Point defects in crystals that contain germanium compared by maximum atomic spin moment and maximum gap near the Fermi level

For each of 11 point defects in crystals that contain germanium the table gives maximum atomic spin moment and maximum gap near the Fermi level from mBJ calculations run in VASP 6.6.1. Structures were relaxed beforehand with r2SCAN.

```
crystal     crystal structure                             defect  max. spin moment of an atom (μB)  max. gap near the Fermi level (eV)
Li2GePbS4               I-42m         Sb-doped, cell of 32 atoms                               0.2                                1.59
SiGeO4                 C222_1          P-doped, cell of 24 atoms                               0.4                                4.43
Hf2SiGeO8                 I-4         Ta-doped, cell of 24 atoms                               0.8                                3.77
Si3Ge3N8                   R3         Ga-doped, cell of 28 atoms                               0.5                                3.50
GeSnO4                   Cmmm                             25% Ta                               0.7                                2.79
GeO2                     Pbcn          N-doped, cell of 24 atoms                               0.7                                3.84
Ge2SnN4                    Cc                             25% Fe                               3.6                                0.57
Ge3Sn3N8                 R-3m         Al-doped, cell of 28 atoms                               0.1                                1.68
GeC               zinc blende        C vacancy, cell of 31 atoms                               0.2                                1.35
Si3Ge2SnN8                 C2         In-doped, cell of 28 atoms                               0.5                                1.71
Mg2TiGeO6                  R3  Cu interstitial, cell of 41 atoms                               0.6                                0.88
```

No pattern connecting maximum atomic spin moment and maximum gap near the Fermi level emerges from this table. The maximum atomic spin moment is largest for Ge2SnN4 with 25% Fe (3.6 μB) and smallest for Al-doped Ge3Sn3N8 (0.1 μB).